### Linear thermal expansion coefficient at 300 K, heat capacity at 300 K, elastic constant C44 and minimum optical phonon frequency computed for crystals that contain gold

Calculated values of linear thermal expansion coefficient at 300 K, heat capacity at 300 K, elastic constant C44 and minimum optical phonon frequency for 9 crystals that contain gold follow. Method: PBEsol, program: VASP.

```
crystal                linear thermal expansion at 300 K (×10⁻⁶/K)  isobaric heat capacity at 300 K (J/(K·mol of atoms))  C44 (GPa)  min. optical phonon at Γ (cm⁻¹)
Au2Bi (cubic Laves)                                             17                                                 26.02         33                             19.1
TaAu (P4/mmm)                                                    9                                                 25.28        130                            107.9
YAu2 (I4/mmm)                                                   13                                                 25.24         39                             79.5
CaAuSb (half-Heusler)                                           16                                                 24.78         33                            105.2
TiAu (P4/nmm)                                                   10                                                 24.21        101                            105.2
ScAuSn (half-Heusler)                                           10                                                 24.13         60                            153.1
ScAuGe (half-Heusler)                                           10                                                 23.87         61                            167.4
Li2GaAu (F-43m)                                                 21                                                 23.14         60                            133.8
ScAuSi (half-Heusler)                                            9                                                 23.12         64                            220.1
```

Crystals with a higher heat capacity at 300 K mostly have a lower minimum optical phonon frequency. The trend breaks for TaAu and CaAuSb. Although the heat capacity at 300 K of TaAu is higher, at 25.28 J/(K·mol of atoms) against 24.78 J/(K·mol of atoms), its minimum optical phonon frequency of 107.9 cm⁻¹ is higher than the 105.2 cm⁻¹ of CaAuSb. Of all entries, Au2Bi reaches the highest heat capacity at 300 K (26.02 J/(K·mol of atoms)), while ScAuSi has the lowest (23.12 J/(K·mol of atoms)). ScAuSi 23.12 J/(K·mol of atoms), ScAuGe 23.87 J/(K·mol of atoms), ScAuSn 24.13 J/(K·mol of atoms). The heat capacity at 300 K increases at every step down the group. Li2GaAu and ScAuSi have nearly the same heat capacity at 300 K, 23.14 J/(K·mol of atoms) and 23.12 J/(K·mol of atoms), but clearly different minimum optical phonon frequencies, 133.8 cm⁻¹ and 220.1 cm⁻¹.